Calculated maximum atomic spin moment and gap between filled and empty levels of point defects in crystals that contain oxygen

The values in this table are calculated maximum atomic spin moment and gap between filled and empty levels for 15 point defects in crystals that contain oxygen, obtained with r2SCAN-L as implemented in VASP. Before these calculations, all structures had been relaxed with r2SCAN.

| crystal | crystal structure | defect | max. spin moment of an atom (μB) | gap between filled and empty levels (eV) |
|---|---|---|---|---|
| InGaZnO4 | R3m | Fe-doped, cell of 49 atoms | 2.63 | 0.0 |
| LiNbO3 | R3c | Pd-doped, cell of 40 atoms | 0.22 | 0.0 |
| Ge2N2O | Cmc2_1 | In-doped, cell of 40 atoms | 0.22 | 0.0 |
| MoO2 | fluorite | P-doped, cell of 48 atoms | 1.78 | 0.0 |
| TiAl2O5 | Cmcm | Sn-doped, cell of 48 atoms | 0.29 | 0.0 |
| Ba2NbGaO6 | P4/mmm | Nb vacancy, cell of 39 atoms | 0.48 | 0.0 |
| CaGe2O5 | Pbam | In-doped, cell of 32 atoms | 0.19 | 0.0 |
| BiVO4 | I4_1/a | Zr-doped, cell of 24 atoms | 0.82 | 0.1 |
| TiO2 | Pnma | P-doped, cell of 24 atoms | 0.37 | 0.1 |
| YVO4 | I4_1/amd | Ru-doped, cell of 36 atoms | 0.65 | 0.2 |
| Ba2TaBiO6 | R-3 | W-doped, cell of 40 atoms | 0.69 | 0.2 |
| Sc2Si2O7 | C2/m | 16.7% Pb | 0.27 | 0.4 |
| Ta2O5 | Pmmn | 5% C | 0.03 | 0.6 |
| Sr2Ti3O8 | C2/m | In-doped, cell of 26 atoms | 0.40 | 0.7 |
| SiO2 | rutile | Au-doped, cell of 48 atoms | 0.46 | 0.8 |

At 2.63 μB, the maximum atomic spin moment of Fe-doped InGaZnO4 is the largest in the table. The smallest is that of Ta2O5 with 5% C, at 0.03 μB. No clear connection between the maximum atomic spin moment and the gap between filled and empty levels appears in these data.